### Table of surface energy, work function, mean nearest-neighbour distance and density of states near the Fermi level for films with (100) faces

Calculations with AM05, performed in SIESTA, provide the surface energy, work function, mean nearest-neighbour distance and density of states near the Fermi level of the 7 films with (100) faces shown below.

| crystal | crystal structure | film | surface energy (J/m²) | work function (eV) | mean nearest-neighbour distance (Å) | DOS within 0.2 eV of the Fermi level (states/eV per atom) |
|---|---|---|---|---|---|---|
| La2Bi(100) | I4/mmm | 9.3 Å | 0.932 | 2.1 | 3.307 | 1.36 |
| InNi2Sb(100) | Pmn2_1 | 7.6 Å | 1.311 | 4.3 | 2.538 | 0.55 |
| ZnAl4Cu(100) | I422 | 12.4 Å | 1.376 | 4.1 | 2.520 | 0.40 |
| LaNi2Ge2(100) | I4/mmm | 8.3 Å | 1.510 | 3.6 | 2.458 | 0.67 |
| HfPtSi2(100) | Pmn2_1 | 4.1 Å | 1.513 | 4.4 | 2.495 | 0.42 |
| Y2AlNi2(100) | Immm | 4.1 Å | 1.622 | 2.9 | 2.491 | 1.05 |
| WO2(100) | rutile | 12.5 Å | 1.654 | 5.8 | 1.937 | 0.28 |

Among these crystals, WO2(100) shows the highest surface energy (1.654 J/m²), while La2Bi(100) shows the lowest (0.932 J/m²). Crystals with a larger mean nearest-neighbour distance generally have a lower surface energy.

Compared with LaNi2Ge2(100), HfPtSi2(100) has a larger mean nearest-neighbour distance (2.495 Å versus 2.458 Å) but a higher surface energy (1.513 J/m² versus 1.510 J/m²), contrary to the general pattern. The surface energy of InNi2Sb(100) is 1.311 J/m², that of Y2AlNi2(100) is 1.622 J/m², even though their mean nearest-neighbour distance is nearly identical (2.538 Å and 2.491 Å).